**Calculated electron affinity, ionisation energy and minimum direct gap of sheets that contain selenium**

Calculations with rVV10 in VASP 6.6.1 yield the electron affinity, ionisation energy and minimum direct gap of 8 sheets that contain selenium, which the table collects. The crystal structures had been relaxed beforehand with PBE+D3(BJ).

```
crystal           form  electron affinity (eV)  ionisation energy (eV)  minimum direct gap (eV)
GeSnSe4   single layer                    5.65                    5.80                      0.3
Sn3Se2S4      2 layers                    5.38                    6.18                      0.8
Hf2SeS3       2 layers                    5.28                    6.04                      0.8
ZnCd3Se4      3 layers                    4.87                    5.87                      1.0
Hf3SeS5       2 layers                    5.26                    6.13                      1.0
GaInSe2       2 layers                    4.62                    5.66                      1.1
HfSe2         2 layers                    5.12                    5.52                      1.4
MoSe2     single layer                    3.84                    5.41                      1.6
```

A larger electron affinity is, for the most part, accompanied by a smaller minimum direct gap. HfSe2 and ZnCd3Se4 depart from this pattern. The electron affinity is larger for HfSe2 (5.12 eV) than for ZnCd3Se4 (4.87 eV), yet the minimum direct gap of HfSe2, at 1.4 eV, is larger than the 1.0 eV found for ZnCd3Se4. The largest minimum direct gap in the table belongs to MoSe2, the smallest minimum direct gap to GeSnSe4.